## Crystals that contain silver compared by density and shear modulus

For 9 crystals that contain silver, the density and shear modulus were computed at the MACE-MPA-0 level with MACE 0.3.16. The table gives the results.

```
crystal             density (g/cm³)  shear modulus (GPa)
Ag3Ru (Cu3Au type)            10.32                 36.7
LiAgB2Se4 (I-4)                4.98                 21.8
AlAg6Sn (Pmm2)                 8.99                 20.6
ZnAg2SnS4 (Ama2)               4.64                 14.4
AlGaAg2Te4 (I-4)               5.38                 14.6
Co2NiAg (P4/mmm)               9.31                 72.2
K4AgAuBi2 (C2/m)               5.01                  8.4
Al4Ag3 (R3m)                   6.08                 26.8
In3Ni4Ag3 (P2/m)               8.60                 22.5
```

At the top of the density range stands Ag3Ru with 10.32 g/cm³. At the bottom stands ZnAg2SnS4 with 4.64 g/cm³. Crystals with a higher shear modulus mostly have a higher density as well. An exception appears between LiAgB2Se4 (shear modulus 21.8 GPa, density 4.98 g/cm³) and AlGaAg2Te4 (shear modulus 14.6 GPa, density 5.38 g/cm³). The shear modulus is higher for LiAgB2Se4, but its density is lower.